For 11 films with (110) faces, the electron affinity, minimum direct gap and ionisation energy were calculated with HSE06 using VASP, and the results are collected in the table below. The geometries come from an earlier relaxation with PBE.

```
crystal      crystal structure              film  electron affinity (eV)  minimum direct gap (eV)  ionisation energy (eV)
HfSiO4(110)              F-43m             5.9 Å                   2.764                      6.1                   8.896
AlHO2(110)                Pnma             6.9 Å                   2.367                      5.1                   7.157
SiCO4(110)              C222_1            13.5 Å                   4.950                      5.1                  10.031
BeSiN2(110)              I-42d             5.8 Å                   2.850                      4.4                   7.141
SiS2(110)                I-42d            13.4 Å                   3.989                      3.6                   7.513
BaS(110)             rock salt            13.7 Å                   1.641                      2.9                   4.445
AgCl(110)            rock salt            11.9 Å                   4.179                      2.6                   6.738
AlP(110)           zinc blende             9.7 Å                   4.494                      2.0                   6.218
CdSe(110)          zinc blende            13.1 Å                   4.276                      2.0                   6.273
SiGe(110)          zinc blende  15.8 Å, H-capped                   3.291                      1.5                   4.825
InSb(110)          zinc blende             9.4 Å                   3.662                      1.3                   4.953
```

On the whole, the minimum direct gap is larger where the ionisation energy is higher. AlP(110) and BaS(110) go against this tendency. The ionisation energy is higher for AlP(110) (6.218 eV) than for BaS(110) (4.445 eV), whereas the minimum direct gap of AlP(110), 2.0 eV, is smaller than that of BaS(110), 2.9 eV.